Crystals of space group Cm that contain phosphorus compared by formation energy, density and minimum direct gap

Calculations with PBE in VASP 6.6.1 give the formation energy, density and minimum direct gap of 9 crystals of space group Cm that contain phosphorus, collected in the table below.

| crystal | formation energy (eV/atom) | density (g/cm³) | minimum direct gap (eV) |
|---|---|---|---|
| K4P3Cl3 | -1.028 | 1.4 | 1.94 |
| Al5GaP5N | -0.566 | 2.7 | 0.84 |
| AlGa2P3 | -0.483 | 3.4 | 1.46 |
| Al2Ga2AsP3 | -0.479 | 3.5 | 1.23 |
| Ga2InP3 | -0.324 | 4.2 | 0.77 |
| GaSb2AsP2 | 0.052 | 4.3 | 0.58 |
| Ga7InAs3P5 | -0.361 | 4.5 | 0.77 |
| Ga2In3As2P3 | -0.274 | 4.7 | 0.16 |
| Ga3As2P | -0.356 | 4.8 | 0.57 |

Where the minimum direct gap is larger, the formation energy is mostly lower. AlGa2P3 and Al5GaP5N go against this tendency. AlGa2P3 has the larger minimum direct gap (1.46 eV against 0.84 eV), yet its formation energy is higher than that of Al5GaP5N: -0.483 eV/atom compared with -0.566 eV/atom. On average, the formation energy comes to -0.284 eV/atom for the 5 crystals that contain arsenic, and to -0.600 eV/atom for the rest.